For 9 films that contain titanium, the table gives the mean nearest-neighbour distance, density of states near the Fermi level and work function as obtained from PBEsol calculations carried out with the unnamed code.

```
crystal,crystal structure,film,mean nearest-neighbour distance (Å),DOS within 0.2 eV of the Fermi level (states/eV per atom),work function (eV)
Ti3Al2Mo5(010),–,"12 Å, Al at the surface",2.6394,1.018,4.531
Ti6Al5Ga(001),C2/m,17.8 Å,2.7705,0.932,4.110
Ti2Ru2SeO7(010),–,"13 Å, Se at the surface",1.9400,0.608,5.021
HfTi(010),Cm,6.1 Å,2.8144,1.259,3.270
Ti3MnB2C2(100),–,"9 Å, Mn at the surface",1.9631,0.682,4.430
HfTiCN(11-20),R-3m,4.7 Å,2.1282,0.487,3.580
TiNbSi4(010),Amm2,3.5 Å,2.4623,0.986,4.700
Ti2ZnSn(110),Pmmm,11.8 Å,2.7739,1.057,4.274
TiNi4Mo(110),C2/m,7.5 Å,2.4373,0.933,4.648
```

Of the crystals listed, HfTi(010) has the highest density of states near the Fermi level, 1.259 states/eV per atom, and HfTiCN(11-20) the lowest, 0.487 states/eV per atom. Crystals with a higher density of states near the Fermi level tend to have a larger mean nearest-neighbour distance as well, although the trend is not without exceptions. The trend does not hold for TiNbSi4(010) and Ti6Al5Ga(001). With 0.986 states/eV per atom, TiNbSi4(010) has the higher density of states near the Fermi level (against 0.932 states/eV per atom for Ti6Al5Ga(001)), but its mean nearest-neighbour distance is smaller: 2.4623 Å against 2.7705 Å.